The table below gives the minimum direct gaps of 8 crystals with the antifluorite structure, calculated with G0W0@LDA in ABINIT 10.8.3. The structures used here had already been relaxed with another method, PBE. Do not confuse the mean atomic mass with the calculated values. It is taken from the formula.

```
crystal	mean atomic mass (u)	minimum direct gap (eV)
Cs2Te	131	3.4
K2Te	69	3.5
Rb2S	68	3.9
Na2Te	58	3.3
Li2Te	47	4.5
Na2S	26	4.2
Na2O	21	3.9
Li2S	15	6.0
```

As a rule, the crystals with a larger minimum direct gap have a lower mean atomic mass, though the rule is not strict. A counterexample is K2Te, which has a larger minimum direct gap than Na2Te (3.5 eV against 3.3 eV) and still a mean atomic mass that is higher (69 u against 58 u). The largest minimum direct gap in the table belongs to Li2S, at 6.0 eV, and the smallest to Na2Te, at 3.3 eV. Going down a group in Li2Te 4.5 eV, Na2Te 3.3 eV, K2Te 3.5 eV does not give a steady trend in the minimum direct gap.